**Calculated maximum gap near the Fermi level, distance to the site's neighbours and change in volume per atom, point defects in crystals that contain beryllium**

The table lists maximum gap near the Fermi level, distance to the site's neighbours and change in volume per atom for 14 point defects in crystals that contain beryllium. I calculated all values with r2SCAN in the unnamed plane-wave code.

```json
[
  {"crystal": "CsBe2BO3F2", "crystal structure": "R32", "defect": "Cl-doped, cell of 36 atoms", "max. gap near the Fermi level (eV)": 5.98, "mean distance to neighbours (Å)": 1.7927, "change in volume (%)": 3.229},
  {"crystal": "BeO", "crystal structure": "wurtzite", "defect": "H-doped, cell of 72 atoms", "max. gap near the Fermi level (eV)": 5.56, "mean distance to neighbours (Å)": 1.7704, "change in volume (%)": 0.436},
  {"crystal": "BeSiN2", "crystal structure": "Pna2_1", "defect": "In-doped, cell of 32 atoms", "max. gap near the Fermi level (eV)": 5.29, "mean distance to neighbours (Å)": 2.0580, "change in volume (%)": 4.060},
  {"crystal": "MgBe3O4", "crystal structure": "I-42m", "defect": "Cu-doped, cell of 64 atoms", "max. gap near the Fermi level (eV)": 4.40, "mean distance to neighbours (Å)": 1.9136, "change in volume (%)": -0.091},
  {"crystal": "BaBe3O4", "crystal structure": "P-62c", "defect": "F-doped, cell of 64 atoms", "max. gap near the Fermi level (eV)": 3.79, "mean distance to neighbours (Å)": 1.8050, "change in volume (%)": 0.477},
  {"crystal": "KBe2BO3F2", "crystal structure": "R32", "defect": "Cl-doped, cell of 36 atoms", "max. gap near the Fermi level (eV)": 3.33, "mean distance to neighbours (Å)": 2.0872, "change in volume (%)": 7.795},
  {"crystal": "MgBe4Se4S", "crystal structure": "Imm2", "defect": "Br-doped, cell of 50 atoms", "max. gap near the Fermi level (eV)": 2.93, "mean distance to neighbours (Å)": 2.6086, "change in volume (%)": 1.025},
  {"crystal": "BeTe", "crystal structure": "wurtzite", "defect": "Bi-doped, cell of 36 atoms", "max. gap near the Fermi level (eV)": 2.25, "mean distance to neighbours (Å)": 2.4939, "change in volume (%)": 0.227},
  {"crystal": "BeSe", "crystal structure": "zinc blende", "defect": "12.5% I", "max. gap near the Fermi level (eV)": 1.86, "mean distance to neighbours (Å)": 2.6660, "change in volume (%)": 4.833},
  {"crystal": "Zn4BeTe2Se3", "crystal structure": "Imm2", "defect": "Ga-doped, cell of 30 atoms", "max. gap near the Fermi level (eV)": 1.27, "mean distance to neighbours (Å)": 2.6510, "change in volume (%)": 1.353},
  {"crystal": "Be3P2", "crystal structure": "Ia-3", "defect": "Cu-doped, cell of 40 atoms", "max. gap near the Fermi level (eV)": 1.16, "mean distance to neighbours (Å)": 2.2990, "change in volume (%)": 0.245},
  {"crystal": "BeCd3S4", "crystal structure": "P-43m", "defect": "Bi-doped, cell of 32 atoms", "max. gap near the Fermi level (eV)": 0.83, "mean distance to neighbours (Å)": 2.4940, "change in volume (%)": 2.905},
  {"crystal": "BeCdHgSe3", "crystal structure": "P3m1", "defect": "Li-doped, cell of 24 atoms", "max. gap near the Fermi level (eV)": 0.73, "mean distance to neighbours (Å)": 2.6049, "change in volume (%)": 3.244},
  {"crystal": "BeCdSn2As4", "crystal structure": "I-42m", "defect": "Mg-doped, cell of 40 atoms", "max. gap near the Fermi level (eV)": 0.23, "mean distance to neighbours (Å)": 2.5530, "change in volume (%)": 2.232}
]
```

The maximum gap near the Fermi level ranges from 0.23 eV for Mg-doped BeCdSn2As4 to 5.98 eV for Cl-doped CsBe2BO3F2. Crystals with a larger maximum gap near the Fermi level mostly have a smaller distance to the site's neighbours. One exception: Br-doped MgBe4Se4S has a larger maximum gap near the Fermi level than Cu-doped Be3P2, 2.93 eV against 1.16 eV, but its distance to the site's neighbours is larger, 2.6086 Å against 2.2990 Å. I split the table: 3 crystals contain cadmium, with a mean maximum gap near the Fermi level of 0.60 eV. The rest have a mean of 3.44 eV.